Volume per atom and transverse speed of sound calculated for crystals that contain indium

We report here the volume per atom and transverse speed of sound of 7 crystals that contain indium, as calculated at the PET-OMAD-S level in UPET.

| crystal | volume per atom (Å³) | transverse speed of sound (km/s) |
|---|---|---|
| InB7As3P5 (Cm) | 13.75 | 4.62 |
| Al2In3As4N (R3m) | 23.35 | 2.41 |
| AlInSbN (P3m1) | 21.39 | 1.69 |
| In3Ag3Te5Se (Cm) | 25.39 | 1.69 |
| Sc3GaIn2N6 (C2/m) | 11.40 | 4.04 |
| InBr (Cmcm) | 30.36 | 1.23 |
| In2AsP (Pmn2_1) | 26.77 | 2.28 |

A higher transverse speed of sound is, on the whole, accompanied by a smaller volume per atom. In2AsP and AlInSbN depart from this pattern: with 2.28 km/s against 1.69 km/s, In2AsP has the higher transverse speed of sound, yet its volume per atom of 26.77 Å³ is larger than the 21.39 Å³ found for AlInSbN. The largest volume per atom in the table is that of InBr (30.36 Å³), and the smallest is that of Sc3GaIn2N6 (11.40 Å³).